**Table of bulk modulus and volume per atom, crystals of four elements**

This entry records calculated bulk modulus and volume per atom for 17 crystals of four elements. All values were obtained with PET-OMat-S as implemented in UPET.

| crystal | structure | bulk modulus (GPa) | volume per atom (Å³) |
|---|---|---|---|
| HfTi2CN2 | Immm | 247.0 | 10.61 |
| HfNb2CN2 | P3m1 | 265.9 | 11.46 |
| Cr4CdCoO8 | F-43m | 159.7 | 11.49 |
| LiFe6SiGe3 | R3m | 130.7 | 12.62 |
| Hf2Fe8WMo | P3m1 | 138.9 | 12.99 |
| Fe2Ni3PdPt2 | Pmm2 | 114.2 | 13.00 |
| CoNi2RuGe4 | Pm | 149.9 | 13.93 |
| ScNbInC | P-6m2 | 106.9 | 17.10 |
| CrCd2Pt2Ru | R3m | 49.6 | 19.68 |
| Be2Ge2As3P | Pm | 67.3 | 19.75 |
| Mg3Be3Cd2S8 | Cmm2 | 65.4 | 20.17 |
| TiNiBi2S6 | R3 | 55.8 | 21.62 |
| Zn4TeSe2S | P1 | 53.2 | 24.15 |
| ZnSnAsP | Pmm2 | 58.5 | 24.71 |
| Al2GaIn3As6 | Pm | 55.2 | 26.51 |
| MgSiSbAs | I2_12_12_1 | 48.9 | 27.30 |
| K4Li2AsP | Amm2 | 16.5 | 30.07 |

The bulk modulus ranges from 16.5 GPa for K4Li2AsP to 265.9 GPa for HfNb2CN2. On the whole, the bulk modulus is lower where the volume per atom is larger, though the tendency is not strict. Comparing ZnSnAsP with CrCd2Pt2Ru gives a counterexample. The volume per atom is larger for ZnSnAsP (24.71 Å³ against 19.68 Å³), while the bulk modulus is higher (58.5 GPa against 49.6 GPa).

The calculations say nothing about whether all of these crystals can be made. Some of them have not been made and exist only as proposals.